# Comparing band gaps across crystals that contain bromine

We calculated the band gaps of 12 crystals that contain bromine with LDA. The calculations were run in GPAW 26.7.0. The results are in the table. The relaxation of the structures was done beforehand, with PBEsol. We did not calculate the mean atomic mass. It comes directly from the formula of each crystal.

```
crystal	structure	band gap (eV)	mean atomic mass (u)
Li4BrCl3	C2/m	5.3	26.8
RbLiBrCl	R3m	3.9	51.9
CsPbBr3	Pnma	2.6	116.0
Cs2SeBr6	Fm-3m	1.6	91.6
CsPbBr3	I4/mcm	1.5	116.0
CsHgBr3	P6_3mc	1.5	114.6
RbPbBr3	cubic perovskite	1.3	106.5
K2PtBr4	P4/mmm	1.3	84.7
Cs2Ge2I3Br3	Cm	0.5	103.1
Zn6As2PBr3	P1	0.3	67.7
AlSnBrN2	I-4m2	0.3	50.7
Co2PBr	P-6m2	0.0	57.2
```

The band gap does not tell us much about the mean atomic mass in this table. There is no clear pattern. Of all the crystals, Li4BrCl3 has the largest band gap (5.3 eV). Co2PBr has the smallest band gap (0.0 eV).

Measured band gaps are usually larger than those calculated with LDA.